# Results for crystals of space group P-62m: maximum zone-centre phonon frequency without LO shift, basal-plane phonon-limited resistivity at 300 K, elastic constant C33 and density of states near the Fermi level

The table lists the maximum zone-centre phonon frequency without LO shift, basal-plane phonon-limited resistivity at 300 K, elastic constant C33 and density of states near the Fermi level of 11 crystals of space group P-62m. All values come from calculations with PBEsol in the unnamed plane-wave code.

```
crystal      max. phonon at Γ, no LO shift (cm⁻¹)  basal-plane phonon-limited resistivity at 300 K (μΩ cm)  C33 (GPa)  DOS within 0.2 eV of the Fermi level (states/eV per atom)
Al2Ir                                      435.55                                                      8.7      277.1                                                      0.243
Ta2VN3                                     714.48                                                     20.0      695.7                                                      0.203
TaMo2N3                                    602.88                                                     23.1      797.6                                                      0.527
Sc3Al3Ga2Ru                                381.35                                                     29.5      180.4                                                      0.538
Sc3Al3Ga2Ni                                372.33                                                     29.6      177.6                                                      0.305
Sc3Al3Ga2Ir                                382.35                                                     33.0      200.3                                                      0.369
Sc3Al3Ga2Pt                                371.38                                                     37.3      201.0                                                      0.264
ScTi5                                      276.10                                                     56.7      181.3                                                      1.004
HfTiSi                                     444.02                                                     57.5      208.8                                                      0.521
Zr3Al3Cu2Pd                                347.78                                                     66.0      203.7                                                      0.500
Zr3Al3PdIr2                                330.45                                                    210.5      168.3                                                      0.454
```

- TaMo2N3 shows the highest elastic constant C33 in the table, at 797.6 GPa, while Zr3Al3PdIr2 shows the lowest elastic constant C33, at 168.3 GPa.
- In most pairs of crystals, the one with the higher maximum zone-centre phonon frequency without LO shift also has the higher elastic constant C33.
- Compared with Zr3Al3Cu2Pd, Sc3Al3Ga2Ru has a higher maximum zone-centre phonon frequency without LO shift (381.35 cm⁻¹ against 347.78 cm⁻¹) and still an elastic constant C33 that is lower (180.4 GPa against 203.7 GPa).
- Among the crystals that contain aluminium, 7 in number, the elastic constant C33 averages 201.2 GPa. Among the rest it averages 470.9 GPa.

These calculations say nothing about whether every crystal listed here can be made, and some are known only on paper.